This table holds gap between filled and empty levels and defect formation energy of 18 point defects in crystals that contain scandium, each computed with PBEsol using VASP.

\begin{tabular}{lrrrr}
\hline
crystal & crystal structure & defect & gap between filled and empty levels (eV) & defect formation energy (eV) \\
\hline
ScAlGaInO6 & R3 & Al-on-Ga antisite, cell of 40 atoms & 3.131 & -2.8 \\
ScAlGa2N4 & P-42m & Al-on-Ga antisite, cell of 32 atoms & 2.605 & -1.7 \\
Sc3In2N5 & C2/m & O interstitial, cell of 31 atoms & 1.135 & 0.6 \\
YSc2Ga2N5 & R-3m & Y-on-Sc antisite, cell of 30 atoms & 0.893 & 0.7 \\
ScInCu2O4 & P-3m1 & Cu vacancy, cell of 31 atoms & 0.000 & 1.3 \\
ScNbPb2O6 & Amm2 & Cu interstitial, cell of 31 atoms & 0.000 & 2.8 \\
YSc4N5 & R-3m & N interstitial, cell of 31 atoms & 0.000 & 2.9 \\
RbMg4ScAs4 & P2/m & Mg vacancy (7-fold site), cell of 29 atoms & 0.000 & 3.0 \\
YScN2 & P3m1 & N vacancy (site 1 of 6), cell of 35 atoms & 0.000 & 3.3 \\
Sc2InN3 & C2/m & In vacancy, cell of 35 atoms & 0.000 & 4.7 \\
YScSi2O7 & C2 & Si interstitial, cell of 34 atoms & 1.430 & 4.7 \\
ScAl5N6 & Cm & N vacancy (site 1 of 6), cell of 35 atoms & 0.000 & 5.2 \\
ScTaO4 & Pc & O vacancy (site 3 of 4), cell of 23 atoms & 0.243 & 5.8 \\
ScAlIn2O6 & P-6m2 & O vacancy (next to 3 Al), cell of 39 atoms & 0.441 & 6.1 \\
YSc2InO6 & R3 & In interstitial, cell of 41 atoms & 0.320 & 6.2 \\
La2LuScO6 & Pm & O vacancy (site 4 of 6), cell of 29 atoms & 0.429 & 6.3 \\
Sc2TaNbO8 & P2 & O vacancy (site 4 of 4), cell of 23 atoms & 0.640 & 6.7 \\
LuScSi2O7 & C2 & Si vacancy, cell of 32 atoms & 0.121 & 15.9 \\
\hline
\end{tabular}

This table shows no consistent relation between the defect formation energy and the gap between filled and empty levels. The Si vacancy in LuScSi2O7 has the highest defect formation energy (15.9 eV), the Al-on-Ga antisite in ScAlGaInO6 the lowest (-2.8 eV). Defect energies are for neutral defects, with atoms exchanged with the pure elements.